# Table of effective electron mass, density and effective hole mass for crystals of four elements

Effective electron mass, density and effective hole mass of 6 crystals of four elements, from AM05 calculations in SIESTA.

```
crystal    structure  electron mass (mₑ)  density (g/cm³)  hole mass (mₑ)
SiGeSn2O8       Pmmm                0.18             5.97           1.779
Li2NbBiO6         R3                0.63             5.62           2.203
Si2GeSnO8       Cmm2                0.30             5.51           1.417
Mg4ZnCdO6      P-3m1                0.34             5.05           1.167
SrScCuS3        Cmcm                0.73             4.13           0.541
Sc2GaInS6      P-3m1                0.14             3.48           0.182
```

Where effective hole mass is larger, density is mostly higher as well. Li2NbBiO6 and SiGeSn2O8 go against this. Li2NbBiO6 has the larger effective hole mass (2.203 mₑ against 1.779 mₑ) but a lower density (5.62 g/cm³ against 5.97 g/cm³). SiGeSn2O8 tops the table in density with 5.97 g/cm³, and Sc2GaInS6 comes last with 3.48 g/cm³.